Band gaps across crystals of two elements

For 10 crystals of two elements, the band gaps were calculated with PBEsol. The calculations were run in the unnamed plane-wave code, and the results are collected in the table below. Unlike the other columns, the mean atomic mass comes from the formula alone.

| crystal | mean atomic mass (u) | band gap (eV) |
|---|---|---|
| VPt3 (Cu3Au type) | 159.05 | 0.0 |
| Co7W6 (R-3m) | 116.58 | 0.0 |
| As2Te (I4_1/amd) | 92.48 | 0.0 |
| InP (I4/mmm) | 72.90 | 0.0 |
| LuCl3 (R-3c) | 70.33 | 4.6 |
| FeNi (P4/mmm) | 57.27 | 0.0 |
| GaS (R-3m) | 50.89 | 1.7 |
| NbCl5 (C2/m) | 45.03 | 2.3 |
| MgS (zinc blende) | 28.18 | 3.3 |
| BeF2 (rutile) | 15.67 | 8.9 |

Crystals with a higher mean atomic mass tend to have a smaller band gap. LuCl3 and GaS run against this tendency. LuCl3 has the higher mean atomic mass (70.33 u against 50.89 u), yet its band gap is larger (4.6 eV against 1.7 eV). Calculations with PBEsol usually give band gaps smaller than measured.